For 15 crystals that contain copper, the density and mean nearest-neighbour distance below were calculated with LAK using VASP. Unlike the other columns, the mean atomic mass comes from the formula alone.

```
crystal,structure,density (g/cm³),mean atomic mass (u),mean nearest-neighbour distance (Å)
MgCuN,half-Heusler,5.0,34,2.225
CuSiAsS,R3m,4.2,50,2.237
CuBiF4,R-3m,6.7,58,2.318
AlCoCu,half-Heusler,5.8,50,2.405
AlNiCu2,F-43m,7.3,53,2.510
NiCu,R-3m,8.8,61,2.526
Cu2Pt,antifluorite,10.7,107,2.536
AlCu3,Pmmm,7.1,54,2.571
Li2CuGe,F-43m,4.7,38,2.582
Cu3Ge,P6_3/mmc,8.4,66,2.613
CuW3,Fm-3m,16.6,154,2.712
TiCu2AgMo,I4mm,8.2,76,2.727
TiTaCu2Ag,I4mm,9.7,93,2.742
CuSn,R-3m,7.7,91,2.811
ZrCu,CsCl type,7.1,77,2.870
```

The largest mean nearest-neighbour distance belongs to ZrCu (2.870 Å), the smallest mean nearest-neighbour distance to MgCuN (2.225 Å). Mean nearest-neighbour distance and mean atomic mass tend to rise together: a larger mean nearest-neighbour distance mostly means a higher mean atomic mass. Li2CuGe is an exception: its mean nearest-neighbour distance is larger than that of CuBiF4 (2.582 Å against 2.318 Å), yet its mean atomic mass is lower (38 u against 58 u). CuW3 and TiCu2AgMo are close in mean nearest-neighbour distance, at 2.712 Å and 2.727 Å, yet far apart in mean atomic mass, at 154 u and 76 u.